Calculated volumes per atom for a set of crystals that contain tungsten

Using PBE within VASP, we calculated the volumes per atom of 9 crystals that contain tungsten. The results are collected in the table. Values of the mean atomic mass follow from the formula of each crystal and are not calculation results.

| crystal | structure | volume per atom (Å³) | mean atomic mass (u) |
|---|---|---|---|
| WB4C | F-43m | 7.7 | 39.8 |
| WSiB4 | P4/mmm | 9.5 | 42.5 |
| WC4 | Cmmm | 11.2 | 46.4 |
| Ga3W | P4/mmm | 19.1 | 98.3 |
| ZrWSe3 | P4/mmm | 27.4 | 102.4 |
| ScW | P4/mmm | 18.4 | 114.4 |
| InW | zinc blende | 29.7 | 149.3 |
| SrW3 | P4/mmm | 19.6 | 159.8 |
| WBi2 | CdI2 type | 28.1 | 200.6 |

Of all entries, InW shows the largest volume per atom, 29.7 Å³, whereas the volume per atom of WB4C, 7.7 Å³, is the smallest. Crystals with a higher mean atomic mass tend to have a larger volume per atom. A counterexample is given by ScW and Ga3W. With a mean atomic mass of 114.4 u, ScW exceeds Ga3W (98.3 u) in this respect, but its volume per atom, 18.4 Å³, is smaller than the 19.1 Å³ found for Ga3W.